### Table of maximum shift of a host atom and outward shift of the neighbours for point defects in crystals that contain tin

The following table gives maximum shift of a host atom and outward shift of the neighbours for 16 point defects in crystals that contain tin. The values were obtained with PBE, as implemented in Quantum ESPRESSO.

| crystal | crystal structure | defect | max. shift of a host atom (Å) | mean outward shift of neighbours (Å) |
|---|---|---|---|---|
| Rb2Sn2O3 | R-3m | Sn vacancy, cell of 27 atoms | 0.48 | 0.311 |
| Zn2GeSnO6 | R3 | Sn-on-Zn antisite (site 2 of 2), cell of 40 atoms | 0.22 | 0.212 |
| HfSn3S8 | R-3m | S vacancy (next to 1 Hf and 2 Sn), cell of 23 atoms | 0.52 | 0.160 |
| BaSnO3 | Cmmm | Ba vacancy, −1.2% biaxial strain in the (110) plane, cell of 29 atoms | 0.13 | 0.108 |
| Si3Ge5Sn2 | Cm | Ge-on-Si antisite (site 2 of 3), cell of 30 atoms | 0.05 | 0.051 |
| SnS2 | Fd-3m | Sn-on-S antisite, cell of 24 atoms | 0.56 | 0.028 |
| GeSn3O8 | C2/m | O vacancy (site 1 of 3), cell of 35 atoms | 0.33 | 0.028 |
| ZnSnO3 | R32 | O vacancy (site 2 of 2), cell of 39 atoms | 0.25 | 0.018 |
| Zr4Hf3Sn | Pmm2 | Zr-on-Hf antisite (site 3 of 3), cell of 32 atoms | 0.01 | 0.010 |
| SiGeSn2 | R3m | Si-on-Ge antisite, cell of 28 atoms | 0.04 | -0.040 |
| Si2Ge5Sn | R3m | Si-on-Ge antisite (site 4 of 5), cell of 32 atoms | 0.05 | -0.040 |
| SnO2 | P4_2/mnm | O vacancy, cell of 23 atoms | 0.08 | -0.045 |
| HgSnPN | P3m1 | Sn-on-Hg antisite, cell of 36 atoms | 0.21 | -0.155 |
| SiSn | wurtzite | Si-on-Sn antisite, cell of 36 atoms | 0.20 | -0.189 |
| Si2GeSn3 | P3m1 | Sn vacancy (next to 3 Ge and 1 Sn), cell of 23 atoms | 0.41 | -0.223 |
| SiSn7 | P-43m | Sn vacancy (next to 1 Si and 3 Sn), cell of 31 atoms | 0.69 | -0.604 |

A plot of the maximum shift of a host atom against the outward shift of the neighbours would show no clear trend for this set. Of the crystals listed, the Sn vacancy in SiSn7 has the largest maximum shift of a host atom (0.69 Å) and the Zr-on-Hf antisite in Zr4Hf3Sn the smallest (0.01 Å).